Computed distance to the site's neighbours, change in volume per atom and substitution energy for bismuth-doped crystals

The distance to the site's neighbours, change in volume per atom and substitution energy reported here for 20 bismuth-doped crystals are calculated values. They were obtained with the unnamed code, using r2SCAN+D3(BJ)-ATM.

```
crystal	crystal structure	defect	mean distance to neighbours (Å)	change in volume (%)	substitution energy (eV)
ZrSiO4	I4_1/amd	Bi-doped, cell of 48 atoms	2.028	3.718	9.61
In2Ge2O7	C2/m	Bi-doped, cell of 33 atoms	2.080	1.971	4.07
Mg2GeO4	spinel	Bi-doped, cell of 56 atoms	2.088	2.878	3.55
ZrGeO4	P4/nbm	Bi-doped, cell of 24 atoms	2.090	5.580	3.93
ScTaO4	P2/c	Bi-doped, cell of 24 atoms	2.096	1.965	8.11
SiGe5N8	Pm	Bi-doped, cell of 28 atoms	2.127	4.194	5.16
Sr3Ti2O7	I4/mmm	Bi-doped, cell of 48 atoms	2.144	3.378	9.27
TiO2	I4_1/amd	Bi-doped, cell of 30 atoms	2.150	4.825	8.29
HfO2	P4_2/nmc	Bi-doped, cell of 48 atoms	2.173	1.510	8.90
CdSnO3	Pnma	Bi-doped, cell of 40 atoms	2.178	2.061	3.18
ZrO2	P2_1/c	Bi-doped, cell of 48 atoms	2.263	1.240	8.87
TiTaCN	R3m	Bi-doped, cell of 28 atoms	2.349	3.692	7.55
Cu2GeSe3	Imm2	Bi-doped, cell of 30 atoms	2.611	2.191	1.82
GaS	R-3m	Bi-doped, cell of 52 atoms	2.630	1.810	3.10
AlAs	zinc blende	Bi-doped, cell of 54 atoms	2.633	1.280	1.79
CdCu2SnSe4	I-42m	Bi-doped, cell of 32 atoms	2.754	1.293	1.07
MgGeP2	I-42d	Bi-doped, cell of 40 atoms	2.758	1.425	3.42
PtTeS	P-3m1	Bi-doped, cell of 24 atoms	2.766	0.727	0.18
Sb2AsS2	C2/m	Bi-doped, cell of 30 atoms	2.861	2.466	0.26
Ba3In2SeO5	P4/mmm	Bi-doped, cell of 44 atoms	3.904	1.783	3.34
```

The substitution energies and distances to the site's neighbours in the table are broadly anticorrelated: crystals with a higher substitution energy mostly show a smaller distance to the site's neighbours. This trend is not followed by Bi-doped ZrO2 and Bi-doped Mg2GeO4. For Bi-doped ZrO2, the substitution energy is 8.87 eV and the distance to the site's neighbours is 2.263 Å, while for Bi-doped Mg2GeO4 they are 3.55 eV and 2.088 Å. Thus the substitution energy of Bi-doped ZrO2 is higher, but its distance to the site's neighbours is larger. The mean distance to the site's neighbours amounts to 3.090 Å for the 3 crystals that contain selenium and to 2.318 Å for all other crystals in the table. Defect energies are reported for neutral defects, with atoms exchanged with the pure elements.